I calculated density, band gap and volume per atom for 13 crystals that contain sulfur with r2SCAN+D4, using the unnamed plane-wave code. The results are collected in the table below. The mean atomic mass is not a result of the calculations. It follows directly from the formula.

```
crystal,structure,mean atomic mass (u),density (g/cm³),band gap (eV),volume per atom (Å³)
Na2SO4,Fddd,20.29,2.734,6.0,12.32
Li2S,antifluorite,15.31,1.673,3.9,15.20
Al4Se3S,P3m1,47.11,3.219,1.6,24.30
Cu4SO,P-43m,50.37,5.349,1.4,15.64
In2Se2S,Imm2,83.93,4.918,1.2,28.34
ZnGaCuS3,Cm,49.14,4.359,1.0,18.72
Cu2S,P4_32_12,53.05,6.142,0.9,14.34
As2H2C9S2Cl2,P-1,23.23,2.400,0.9,16.08
In6Te2Se3S,Cm,101.09,5.306,0.8,31.64
Ag2Bi2SeS3,R-3m,101.11,7.422,0.7,22.62
Ag2S,P4_32_12,82.60,6.928,0.2,19.80
Cu3AsSe2S2,Cmm2,60.95,5.193,0.0,19.49
PH20C20S12O4F6,P-1,13.56,1.909,0.0,11.79
```

I find the largest volume per atom for In6Te2Se3S (31.64 Å³) and the smallest for PH20C20S12O4F6 (11.79 Å³). On the whole, a larger volume per atom goes with a higher mean atomic mass in this table. An exception is Al4Se3S: its volume per atom (24.30 Å³) is larger than that of Cu2S (14.34 Å³), yet its mean atomic mass (47.11 u) is lower than that of Cu2S (53.05 u).